**Crystals of the ReO3 type: volumes per atom**

This section collects volumes per atom for 12 crystals of the ReO3 type. The values are results of PBE calculations carried out with VASP. Note on the table: the mean atomic mass follows from the formula and is not an output of the calculations.

| crystal | mean atomic mass (u) | volume per atom (Å³) |
|---|---|---|
| Hf3Te | 165.8 | 37.19 |
| WTe3 | 141.7 | 38.68 |
| WSe3 | 105.2 | 30.23 |
| Sc3Ir | 81.8 | 33.31 |
| NiBr3 | 74.6 | 29.80 |
| WS3 | 70.0 | 25.72 |
| WO3 | 58.0 | 14.09 |
| SnCl3 | 56.3 | 35.39 |
| MoS3 | 48.0 | 26.05 |
| Si3As | 39.8 | 29.03 |
| TiC3 | 21.0 | 16.58 |
| AlC3 | 15.8 | 15.20 |

When the crystals are compared pairwise, the one with the higher mean atomic mass mostly has the larger volume per atom too. Against this trend, NiBr3 has a higher mean atomic mass than SnCl3 (74.6 u versus 56.3 u), and still the volume per atom of NiBr3 is smaller: 29.80 Å³ against 35.39 Å³. The volume per atom ranges from 14.09 Å³ for WO3 to 38.68 Å³ for WTe3. Each step down the group in the series WO3 14.09 Å³, WS3 25.72 Å³, WSe3 30.23 Å³, WTe3 38.68 Å³ brings a higher value of the volume per atom.